Calculations with PBEsol, performed in Quantum ESPRESSO 7.5, yield the density and minimum optical phonon frequency of the 7 crystals that contain vanadium listed below.

```json
[
  {"crystal": "V2RuW", "structure": "Heusler", "density (g/cm³)": 11.811, "min. optical phonon at Γ (cm⁻¹)": 206.6},
  {"crystal": "VSe", "structure": "WC type", "density (g/cm³)": 7.219, "min. optical phonon at Γ (cm⁻¹)": 304.6},
  {"crystal": "V3Ge", "structure": "Pm-3n", "density (g/cm³)": 7.195, "min. optical phonon at Γ (cm⁻¹)": 129.6},
  {"crystal": "ZrVN2", "structure": "R-3m", "density (g/cm³)": 7.000, "min. optical phonon at Γ (cm⁻¹)": 162.9},
  {"crystal": "TiVCN", "structure": "P4/mmm", "density (g/cm³)": 5.700, "min. optical phonon at Γ (cm⁻¹)": 259.0},
  {"crystal": "VCu3Se4", "structure": "P-43m", "density (g/cm³)": 5.564, "min. optical phonon at Γ (cm⁻¹)": 74.0},
  {"crystal": "YVS4", "structure": "I4_1/amd", "density (g/cm³)": 3.190, "min. optical phonon at Γ (cm⁻¹)": -47.2}
]
```

Crystals with a higher minimum optical phonon frequency tend to have a higher density as well. Of TiVCN and V3Ge, it is TiVCN that has the higher minimum optical phonon frequency (259.0 cm⁻¹, against 129.6 cm⁻¹ for V3Ge). Its density, however, is lower: 5.700 g/cm³ against 7.195 g/cm³.

A negative entry in the table is to be read as an imaginary frequency. It follows that the corresponding structure does not represent a stable form.